# Calculated Young's modulus and Poisson's ratio of crystals that contain nickel

For 18 crystals that contain nickel, the Young's modulus and Poisson's ratio were computed with PET-OMat-S. The program used was UPET. The table summarises the results. The column of mean atomic masses requires no calculation of this kind, since it is determined by the formula alone.

| crystal | structure | Young's modulus (GPa) | Poisson's ratio | mean atomic mass (u) |
|---|---|---|---|---|
| NiPt2Ru | P4/mmm | 258.95 | 0.3196 | 137.48 |
| Mn2FeNi | P4/mmm | 235.79 | 0.0100 | 56.10 |
| FeCo2Ni3 | C2/m | 231.90 | 0.2677 | 58.30 |
| Fe3Ni2Pt | P4/mmm | 231.78 | 0.2753 | 80.00 |
| Fe2Co6Ni6PdPt | I-42m | 218.87 | 0.2934 | 69.93 |
| Ti2Ni2SiGe | R3m | 217.49 | 0.2578 | 52.31 |
| NiCuRh | P3m1 | 216.68 | 0.3017 | 75.05 |
| NiIrSiGe | Pmn2_1 | 184.70 | 0.3113 | 87.91 |
| TiCoNiSi6 | I4mm | 179.38 | 0.2837 | 37.11 |
| NiPd2Pt | Pmm2 | 149.66 | 0.3654 | 116.65 |
| CoNi3RuSi10 | Imm2 | 123.80 | 0.3675 | 41.13 |
| NiPtSi | I-4m2 | 112.29 | 0.3977 | 93.95 |
| AlNi2As | Pmn2_1 | 111.97 | 0.3558 | 54.82 |
| Al6NiCu2 | P-3m1 | 104.44 | 0.3195 | 38.63 |
| TiAl4CoNi2 | Pm | 94.55 | 0.3522 | 41.51 |
| Al8Cd2NiPt | P2/m | 76.11 | 0.3408 | 57.87 |
| Ni2AgTe4 | spinel | 52.16 | 0.3576 | 105.09 |
| NiSe | zinc blende | 18.34 | 0.4645 | 68.83 |

The Young's modulus ranges from 18.34 GPa for NiSe to 258.95 GPa for NiPt2Ru. Broadly speaking, the Poisson's ratio decreases as the Young's modulus increases in this set, so that a higher Young's modulus generally means a lower Poisson's ratio. The trend does not hold for NiPt2Ru and Ti2Ni2SiGe. Although the Young's modulus of NiPt2Ru is higher (258.95 GPa compared with 217.49 GPa), its Poisson's ratio of 0.3196 is higher than the 0.2578 of Ti2Ni2SiGe. One more exception can be observed. Here CoNi3RuSi10 shows a higher Young's modulus than Al8Cd2NiPt, with 123.80 GPa against 76.11 GPa, while the Poisson's ratio of CoNi3RuSi10 (0.3675) is higher than that of Al8Cd2NiPt (0.3408). The crystals Mn2FeNi and Fe3Ni2Pt agree closely in Young's modulus (235.79 GPa against 231.78 GPa) but differ markedly in Poisson's ratio (0.0100 against 0.2753). Of the crystals in the table, 4 contain iron. Their mean Young's modulus is 229.59 GPa, whereas the remaining crystals have a mean of 135.75 GPa.